Table 1 gives calculated values of densities of states near the Fermi level for 12 crystals of space group Pmmm. The calculations used PBE and were run in GPAW 26.7.0. The geometries used here come from an earlier relaxation with PBEsol. The mean atomic mass requires no calculation beyond the formula of each crystal.

```
crystal     DOS within 0.2 eV of the Fermi level (states/eV per atom)  mean atomic mass (u)
YTaB4                                                            0.12                    52
YHfC4                                                            0.21                    53
Ga3In5                                                           0.42                    98
Ti2Pb2P3F3                                                       0.46                    66
HfTiTa2Si4                                                       0.48                    88
Ta2AlCu                                                          0.53                   113
Zr2TaNbSi4                                                       0.53                    71
HfTi3Si4                                                         0.54                    54
ZrHfTi2Si4                                                       0.55                    60
HfTaV2Si4                                                        0.59                    72
Ta2AlIr                                                          0.63                   145
TiNbAl2                                                          0.64                    49
```

No systematic trend links the mean atomic mass to the density of states near the Fermi level in this set. A mean density of states near the Fermi level of 0.60 states/eV per atom is found for the 3 crystals that contain aluminium. The other crystals give a mean of 0.43 states/eV per atom. Across the table, the density of states near the Fermi level is highest for TiNbAl2 and lowest for YTaB4. The two values are 0.64 states/eV per atom and 0.12 states/eV per atom.